This table holds calculated band gap, density and mean nearest-neighbour distance for 6 crystals that contain yttrium. The method is LDA, the program CP2K. The mean atomic mass follows directly from each formula.

| crystal | mean atomic mass (u) | band gap (eV) | density (g/cm³) | mean nearest-neighbour distance (Å) |
|---|---|---|---|---|
| YGa3N4 (Pm-3m) | 44.26 | 0.0 | 6.76 | 2.215 |
| La3YAs4 (Pm-3m) | 100.67 | 0.0 | 6.22 | 2.995 |
| Y2InCu3O6 (C2/m) | 48.27 | 1.9 | 5.59 | 1.906 |
| YGaN2 (Pmc2_1) | 46.66 | 1.3 | 5.57 | 2.007 |
| YScAlN3 (Imm2) | 33.81 | 0.4 | 5.03 | 2.136 |
| YSc4AlN6 (Cm) | 31.65 | 0.0 | 4.80 | 2.177 |

Of all entries, La3YAs4 has the largest mean nearest-neighbour distance (2.995 Å) and Y2InCu3O6 the smallest (1.906 Å). Mean nearest-neighbour distance and band gap tend to move in opposite directions, a larger mean nearest-neighbour distance mostly paired with a smaller band gap.